Calculated effective hole mass, minimum direct gap and formation energy of crystals that contain hafnium

This table covers 8 crystals that contain hafnium. Its columns give the effective hole mass, minimum direct gap and formation energy, computed with PBEsol using VASP. The mean atomic mass needs no calculation of this kind. You can read it off the formula.

```
crystal,structure,mean atomic mass (u),hole mass (mₑ),minimum direct gap (eV),formation energy (eV/atom)
SrHf2PbSe6,Amm2,112.6,0.256,0.4,-1.20
La4Zr2HfO12,R-3,58.3,1.082,4.1,-3.60
HfSi5N8,F-43m,30.8,1.354,3.4,-1.12
Hf2NiPtGe2,R3m,126.0,0.557,1.3,-0.88
Hf3TiO8,Pmm2,59.3,1.563,2.9,-3.47
HfTi3O8,Amm2,37.5,1.493,3.0,-3.19
Cs2HfI3Cl3,R3m,103.5,0.675,2.5,-1.76
SrHfSnPbO6,P4/mmm,68.8,1.458,2.4,-2.47
```

In the table, La4Zr2HfO12 has the largest minimum direct gap. That value is 4.1 eV. At the other end sits SrHf2PbSe6, with 0.4 eV. Put the minimum direct gap next to the mean atomic mass. Where the minimum direct gap is larger, the mean atomic mass is mostly lower. Compare La4Zr2HfO12 with HfSi5N8. The minimum direct gap is 4.1 eV for La4Zr2HfO12 and 3.4 eV for HfSi5N8. The mean atomic mass is 58.3 u for La4Zr2HfO12 and 30.8 u for HfSi5N8. So here the trend breaks, since the mean atomic mass of La4Zr2HfO12 is higher. 4 of the crystals contain oxygen. Their average minimum direct gap comes to 3.1 eV. The other crystals average 1.9 eV.